**Volume per atom, formation energy and density for crystals of four elements**

This table holds volume per atom, formation energy and density of 11 crystals of four elements, all worked out by calculation in VASP with PBEsol.

| crystal | volume per atom (Å³) | formation energy (eV/atom) | density (g/cm³) |
|---|---|---|---|
| CaCuSeO (Pmmm) | 18.15 | −1.0520 | 4.54 |
| BaSrZr2O6 (Amm2) | 14.43 | −3.3799 | 5.79 |
| Li7Mn4RhO12 (C2) | 8.59 | −1.8796 | 4.54 |
| K4AuPd3Pb4 (C222) | 25.65 | −0.2103 | 8.10 |
| NbVPC (P-6m2) | 12.07 | −0.8217 | 6.43 |
| HfTiMoN3 (I4mm) | 10.31 | −1.4249 | 9.78 |
| CuAg2AsSe4 (Ama2) | 23.23 | −0.0064 | 5.99 |
| MgInSe2I (P2/m) | 28.39 | −0.6455 | 4.96 |
| Sc6GaInN8 (C2) | 11.18 | −1.5269 | 5.25 |
| Cs8BrN2Cl (F-43m) | 63.89 | −0.1980 | 2.61 |
| ZnCd2HgS4 (Amm2) | 23.49 | −0.5349 | 5.47 |

Knowing the density of a crystal in this table says little about its volume per atom. Density equals the mean atomic mass divided by the volume per atom. With mass in u and volume in Å³, multiplying by 1.6605 gives g/cm³. At the top of the range in density stands HfTiMoN3, with 9.78 g/cm³. At the bottom stands Cs8BrN2Cl, with 2.61 g/cm³.